Calculated change in volume per atom, distance to the site's neighbours and maximum atomic spin moment of point defects in crystals that contain chlorine

The table lists the change in volume per atom, distance to the site's neighbours and maximum atomic spin moment of 11 point defects in crystals that contain chlorine, which we calculate with PBE in VASP.

| crystal | crystal structure | defect | change in volume (%) | mean distance to neighbours (Å) | max. spin moment of an atom (μB) |
|---|---|---|---|---|---|
| MgCdPCl | I2_12_12_1 | Ge-doped, cell of 32 atoms | 2.53 | 2.653 | 0.271 |
| K2NaCl3 | P-3m1 | Hg-doped, cell of 24 atoms | 2.15 | 3.078 | 0.386 |
| Cs2HfCl6 | Fm-3m | Te-doped, cell of 36 atoms | 2.21 | 2.896 | 0.426 |
| NaCl | rock salt | S-doped, cell of 32 atoms | 0.71 | 2.882 | 0.478 |
| CaClF | Pmmn | 12.5% Se, +1.2% biaxial strain in the (100) plane | 0.89 | 3.217 | 0.487 |
| LiCl | wurtzite | Se-doped, cell of 36 atoms | 1.65 | 2.608 | 0.490 |
| K4I3Cl | Pm-3m | Se-doped, cell of 32 atoms | 0.73 | 3.664 | 0.490 |
| MgCl2 | P4_2/mnm | S-doped, −1% biaxial strain in the (001) plane, cell of 24 atoms | 0.36 | 2.539 | 0.517 |
| TiHClO | Pmm2 | 25% S | -0.97 | 2.307 | 1.179 |
| CsCoCl3 | P6_3/mmc | Ga-doped, cell of 30 atoms | 1.04 | 2.394 | 2.471 |
| MnCrTl2Cl6 | P4/mmm | 8.33% O | -3.95 | 1.851 | 4.435 |

MnCrTl2Cl6 with 8.33% O gives the smallest change in volume per atom we find in this table, -3.95 %, while Ge-doped MgCdPCl gives the largest change in volume per atom, 2.53 %. In most cases, a larger maximum atomic spin moment goes with a smaller change in volume per atom. Ga-doped CsCoCl3 and S-doped NaCl go against this tendency. The maximum atomic spin moment of Ga-doped CsCoCl3 is larger (2.471 μB against 0.478 μB), yet its change in volume per atom is larger (1.04 % against 0.71 %).